Using FLEUR with PBE, we computed the maximum atomic spin moment and density of states near the Fermi level of 7 crystals of space group P6_3/mmc. The table gives the values. The structures used here had been relaxed beforehand with PBEsol.

```
crystal	max. spin moment of an atom (μB)	DOS within 0.2 eV of the Fermi level (states/eV per atom)
Ni3Pd	0.725	1.9
NiPd3	0.922	1.9
KSmO2	5.048	1.3
InCoAu	0.799	1.0
Fe2Ge	2.303	0.9
NaNiO2	0.000	0.9
CsTiBr3	0.933	0.6
```

No clear trend linked the maximum atomic spin moment to the density of states near the Fermi level in this set of crystals. We split the table into the 3 crystals that contain nickel and the rest. Their mean densities of states near the Fermi level were 1.6 states/eV per atom and 0.9 states/eV per atom. NiPd3 and CsTiBr3 were close in maximum atomic spin moment, at 0.922 μB and 0.933 μB, yet far apart in density of states near the Fermi level, at 1.9 states/eV per atom and 0.6 states/eV per atom.